For 14 crystals that contain oxygen, the degree of spin polarisation near the Fermi level and maximum atomic spin moment below were calculated with PBEsol in FLEUR MaX-R8.1. Unlike the other columns, the mean atomic mass comes from the formula, not from the calculations.

```
crystal             degree of spin polarisation (%)  max. spin moment of an atom (μB)  mean atomic mass (u)
La2TiFeO6 (R-3)                                 100                             3.524                  47.8
LaMnPO (P4/nmm)                                  69                             1.226                  60.2
HfRuPb2O6 (C2/m)                                 89                             1.202                  79.0
Sr2VReO6 (Fm-3m)                                  3                             0.365                  50.8
LiSmO2 (P6_3/mmc)                               100                             5.087                  47.3
CoNiO2 (P4/mmm)                                  54                             2.212                  37.4
La2NiO4 (I4/mmm)                                 71                             0.675                  57.2
NaSmO2 (P6_3/mmc)                               100                             5.085                  51.3
VPbO2 (R-3m)                                     90                             1.523                  72.5
PrBi2IO4 (P4/mmm)                                97                             1.860                  93.7
ZnFeO2 (P4/mmm)                                  57                             2.532                  38.3
LaInNi2O6 (R3)                                   14                             0.269                  46.7
Sr2HfRuO6 (C2/m)                                 94                             1.235                  55.1
BaSrRu2O6 (P4/mmm)                                5                             1.034                  52.3
```

LiSmO2 has the largest maximum atomic spin moment in the table, 5.087 μB. LaInNi2O6 has the smallest maximum atomic spin moment, 0.269 μB. Where the degree of spin polarisation near the Fermi level is higher, the maximum atomic spin moment tends to be larger as well.

An exception: HfRuPb2O6 has a higher degree of spin polarisation near the Fermi level than CoNiO2 (89 % against 54 %), and still its maximum atomic spin moment of 1.202 μB is smaller than that of CoNiO2, 2.212 μB. Split the table: 3 crystals contain strontium, with a mean maximum atomic spin moment of 0.878 μB. The others average 2.290 μB.

Calculations of this kind do not establish that all these crystals can be made, and some are known only on paper.